### Volume per atom, minimum direct gap and density of crystals that contain gallium

For 17 crystals that contain gallium, we calculated the volume per atom, minimum direct gap and density with PW91, using VASP. The results are collected in the table below. Unlike the other columns, the mean atomic mass is fixed by the formula and was not calculated.

| crystal | structure | mean atomic mass (u) | volume per atom (Å³) | minimum direct gap (eV) | density (g/cm³) |
|---|---|---|---|---|---|
| Li3GaPbTe4 | P-43m | 89.8 | 31.960 | 0.7 | 4.67 |
| GaAlSb2 | R3m | 85.1 | 30.107 | 0.2 | 4.69 |
| GaAgSe2 | I-42d | 83.9 | 25.720 | 0.2 | 5.42 |
| GaAgSeS | I2_12_12_1 | 72.2 | 23.793 | 0.6 | 5.04 |
| GaAs | wurtzite | 72.3 | 23.691 | 0.2 | 5.07 |
| AlGa2As3 | I-4m2 | 65.2 | 23.653 | 0.6 | 4.58 |
| Ga2InAsP2 | P3m1 | 65.2 | 23.648 | 0.4 | 4.58 |
| Cs2Ga2SO3 | R-3m | 60.7 | 22.877 | 1.9 | 4.40 |
| LiGaSeS | I2_12_12_1 | 46.9 | 22.147 | 2.4 | 3.52 |
| AgGaS2 | I-42d | 60.4 | 22.081 | 0.9 | 4.54 |
| GaCuSeS | I2_12_12_1 | 61.1 | 20.848 | 0.4 | 4.86 |
| GaInN2 | P-4m2 | 53.1 | 13.799 | 0.2 | 6.39 |
| Sr2NbGaO6 | P4/mmm | 43.4 | 12.991 | 1.4 | 5.55 |
| YAlGa2N4 | Pm | 38.9 | 12.975 | 2.1 | 4.98 |
| ScAlGa2N4 | Pm | 33.4 | 12.153 | 2.6 | 4.57 |
| Al2GaInN4 | P-42m | 36.8 | 12.132 | 1.8 | 5.04 |
| Sc2GaInO6 | R3 | 37.0 | 11.794 | 3.1 | 5.22 |

The mean atomic mass hardly distinguishes Cs2Ga2SO3 from GaCuSeS, with 60.7 u and 61.1 u. Their minimum direct gaps, however, are 1.9 eV and 0.4 eV. A higher mean atomic mass is mostly accompanied by a smaller minimum direct gap in this set, though not in every case.

Li3GaPbTe4 runs against this trend. Its mean atomic mass is higher than that of GaInN2 (89.8 u against 53.1 u), yet its minimum direct gap is larger (0.7 eV against 0.2 eV). Taking only the 3 crystals that contain oxygen, the mean minimum direct gap comes to 2.1 eV. Over all other entries it is 0.9 eV.

Whether each of these crystals can actually be made is not shown by such calculations. Some of them are known only on paper.